## Birefringence, minimum direct gap and electronic permittivity of crystals of space group I-4m2, calculated

We calculated birefringence, minimum direct gap and electronic permittivity for 10 crystals of space group I-4m2. The runs used PBE in VASP 6.6.1. Results are in the table.

```
crystal	birefringence, extraordinary less ordinary index	minimum direct gap (eV)	electronic relative permittivity
YTaO4	-0.117	3.034	4.46
Hf2TiSiO8	0.154	3.669	4.46
YTaSi2O8	0.090	3.491	4.16
Al2Ga3N5	-0.010	2.298	5.40
LaTaO4	-0.101	2.969	4.65
LaNbSi2O8	0.094	2.353	4.62
YNbSi2O8	0.096	2.707	4.50
HfTiGe2O8	0.114	2.930	5.29
GaTlF4	0.025	4.596	2.47
TaAlO4	0.009	2.524	4.41
```

In most cases, a larger minimum direct gap goes with a lower electronic permittivity. LaTaO4 and TaAlO4 do not fit. With 2.969 eV against 2.524 eV, LaTaO4 has the larger minimum direct gap. Its electronic permittivity, 4.65, is nonetheless higher than that of TaAlO4, 4.41. The minimum direct gap ranges from 2.298 eV for Al2Ga3N5 to 4.596 eV for GaTlF4.